We ran PBEsol calculations in SIESTA for 11 crystals of space group I422. The table gives the resulting formation energy, density and lattice parameter a for each of them.

```
crystal  formation energy (eV/atom)  density (g/cm³)   a (Å)
MnFeSn4                       -0.02              8.6  6.5086
HgRhPb4                       -0.03             12.7  7.2182
HgPtPb4                       -0.09             13.2  7.3848
AuRhPb4                       -0.03             13.3  6.9945
Zr4CoCu                       -0.19              7.5  6.4691
Zr4CoAu                       -0.31              9.0  6.6002
Zr4CoAg                       -0.08              7.7  6.6114
CoAuPb4                        0.21             12.9  7.0541
NiAuPb4                        0.12             12.8  7.0906
Zr4CoHg                       -0.18              8.8  6.6985
AgAuPb4                       -0.02             12.4  7.2781
```

HgPtPb4 has the largest lattice parameter a of all entries (7.3848 Å), while Zr4CoCu has the smallest (6.4691 Å). On the whole, a larger lattice parameter a tends to come with a higher density. AgAuPb4 and AuRhPb4 go against this tendency. With a lattice parameter a of 7.2781 Å, AgAuPb4 is above AuRhPb4 (6.9945 Å), while the density of AgAuPb4, 12.4 g/cm³, is lower than that of AuRhPb4, 13.3 g/cm³. The 6 crystals that contain lead have a mean lattice parameter a of 7.1700 Å, while the others average 6.5776 Å.